## Table of band gap, density, density of states near the Fermi level and mean nearest-neighbour distance for crystals of four elements

Calculated band gap, density, density of states near the Fermi level and mean nearest-neighbour distance of 8 crystals of four elements. Method revTPSS, program VASP.

```
crystal      structure  band gap (eV)  density (g/cm³)  DOS within 0.2 eV of the Fermi level (states/eV per atom)  mean nearest-neighbour distance (Å)
Co2NiCu4Pt        P4mm            0.0             11.3                                                      0.675                                2.483
Ni3Pd3Si2Ge        P-6            0.0              9.2                                                      0.240                                2.368
TaWMoAs3          P3m1            0.0             11.7                                                      0.496                                2.552
Al4NiPtRu2        R-3m            0.0              9.0                                                      0.365                                2.515
TiNbMoN3          P3m1            0.0              7.6                                                      0.441                                2.142
KTiSn2O6          Amm2            0.0              3.5                                                      0.209                                2.025
Ba2TiTaO6        Fm-3m            0.0              7.5                                                      0.218                                2.194
Co2Pt2SiGe3         Pm            0.0             11.1                                                      0.203                                2.347
```

- Where mean nearest-neighbour distance is larger, density is mostly higher as well.
- Against the trend, Al4NiPtRu2 has a larger mean nearest-neighbour distance than Co2Pt2SiGe3, 2.515 Å against 2.347 Å, while its density of 9.0 g/cm³ is lower than the 11.1 g/cm³ of Co2Pt2SiGe3.
- Averaged over the 3 crystals that contain titanium, density is 6.2 g/cm³. The remaining crystals average 10.5 g/cm³.

These calculations do not show whether all of these crystals can be made. Some exist only on paper.